Table of crystals of space group I-42d that contain nitrogen with their computed mean nearest-neighbour distance, density and band gap

For 14 crystals of space group I-42d that contain nitrogen we calculated the mean nearest-neighbour distance, density and band gap with r2SCAN in VASP, and the table collects the results. The mean atomic mass is just the formula's atomic masses averaged, so it is not an output of the calculations.

```json
[
  {"crystal": "MgCN2", "mean nearest-neighbour distance (Å)": 1.428, "density (g/cm³)": 1.9, "mean atomic mass (u)": 16, "band gap (eV)": 4.64},
  {"crystal": "InBN2", "mean nearest-neighbour distance (Å)": 1.755, "density (g/cm³)": 6.6, "mean atomic mass (u)": 38, "band gap (eV)": 2.21},
  {"crystal": "Ge2SiN4", "mean nearest-neighbour distance (Å)": 1.770, "density (g/cm³)": 5.1, "mean atomic mass (u)": 33, "band gap (eV)": 3.13},
  {"crystal": "MgSiN2", "mean nearest-neighbour distance (Å)": 1.835, "density (g/cm³)": 3.2, "mean atomic mass (u)": 20, "band gap (eV)": 4.04},
  {"crystal": "CaSiN2", "mean nearest-neighbour distance (Å)": 1.922, "density (g/cm³)": 3.3, "mean atomic mass (u)": 24, "band gap (eV)": 4.48},
  {"crystal": "MgGeN2", "mean nearest-neighbour distance (Å)": 1.923, "density (g/cm³)": 4.4, "mean atomic mass (u)": 31, "band gap (eV)": 3.16},
  {"crystal": "InAlN2", "mean nearest-neighbour distance (Å)": 1.964, "density (g/cm³)": 5.5, "mean atomic mass (u)": 42, "band gap (eV)": 1.84},
  {"crystal": "MgTiN2", "mean nearest-neighbour distance (Å)": 1.970, "density (g/cm³)": 3.3, "mean atomic mass (u)": 25, "band gap (eV)": 2.60},
  {"crystal": "GaInN2", "mean nearest-neighbour distance (Å)": 2.011, "density (g/cm³)": 6.6, "mean atomic mass (u)": 53, "band gap (eV)": 0.77},
  {"crystal": "GeSnN2", "mean nearest-neighbour distance (Å)": 2.040, "density (g/cm³)": 6.3, "mean atomic mass (u)": 55, "band gap (eV)": 0.00},
  {"crystal": "CuSbN2", "mean nearest-neighbour distance (Å)": 2.043, "density (g/cm³)": 6.6, "mean atomic mass (u)": 53, "band gap (eV)": 0.00},
  {"crystal": "CaTiN2", "mean nearest-neighbour distance (Å)": 2.048, "density (g/cm³)": 3.4, "mean atomic mass (u)": 29, "band gap (eV)": 3.03},
  {"crystal": "MgHfN2", "mean nearest-neighbour distance (Å)": 2.068, "density (g/cm³)": 6.9, "mean atomic mass (u)": 58, "band gap (eV)": 2.94},
  {"crystal": "MgSnN2", "mean nearest-neighbour distance (Å)": 2.080, "density (g/cm³)": 5.1, "mean atomic mass (u)": 43, "band gap (eV)": 1.51}
]
```

The band gap and the mean atomic mass mostly pull in opposite directions here. Where the band gap is larger, the mean atomic mass is usually lower. One pair that breaks the pattern is MgHfN2 and MgSnN2. The band gap of MgHfN2 is 2.94 eV and that of MgSnN2 is 1.51 eV, yet the mean atomic mass of MgHfN2, 58 u, is higher than the 43 u of MgSnN2. Comparing Ge2SiN4 with MgTiN2 likewise goes against the trend. With 3.13 eV, Ge2SiN4 has a larger band gap than MgTiN2 at 2.60 eV, but Ge2SiN4 ends up with a mean atomic mass of 33 u, which is higher than the 25 u we get for MgTiN2. If we split the table, the 3 crystals that contain silicon average 3.88 eV in band gap, and the others average 2.06 eV.